# Results: mean nearest-neighbour distance and density of crystals of three elements

In the table, 18 crystals of three elements are listed together with their mean nearest-neighbour distance and density, obtained from PBEsol calculations performed in CP2K 2026.2. Mean atomic masses were derived from the formulas and are not outputs of the calculations.

```
crystal     structure  mean nearest-neighbour distance (Å)  mean atomic mass (u)  density (g/cm³)
RbLiS          P4/nmm                               2.7883                 41.49             2.98
MgTiO3            R-3                               1.9094                 24.03             3.83
LaCuSe2          R-3m                               2.4421                 90.10             4.50
In3IBr2         P-6m2                               3.2815                105.19             4.87
LaAl2Ge2        P-3m1                               2.6889                 67.63             4.95
Cu2SnF6         P-31m                               2.1031                 39.98             4.97
Co2Ni3Si10     I4/mmm                               2.3037                 38.32             4.99
Ga4Sb3P         P-43m                               2.5163                 84.39             5.22
Sr2CdPt           R3m                               2.9950                120.68             5.67
Sc4ZnPt          C2/m                               2.8033                 73.38             6.07
Lu2SnTe         I-42d                               2.9229                149.06             6.34
CoPtSi4        P4/mmm                               2.3510                 61.06             7.15
Sr4Hf3O10      I4/mmm                               2.1859                 61.53             7.17
Mo4P2C          P-62m                               2.1930                 65.39             8.32
GaBiN2         P4/mmm                               2.3954                 76.68             9.08
Nb6SnPb          Pm-3                               2.6987                110.42             9.65
Rh3Pb2Se2        R-3m                               2.5830                125.87            10.26
LiPd2Pb       Heusler                               2.8070                106.75            10.41
```

Of the crystals listed, In3IBr2 has the largest mean nearest-neighbour distance, 3.2815 Å, and MgTiO3 has the smallest mean nearest-neighbour distance, 1.9094 Å. A broad positive relation between mean atomic mass and mean nearest-neighbour distance is observed: a higher mean atomic mass mostly goes with a larger mean nearest-neighbour distance. A counterexample is GaBiN2, whose mean atomic mass (76.68 u) is higher than that of RbLiS (41.49 u) but whose mean nearest-neighbour distance (2.3954 Å) is smaller than the value for RbLiS (2.7883 Å).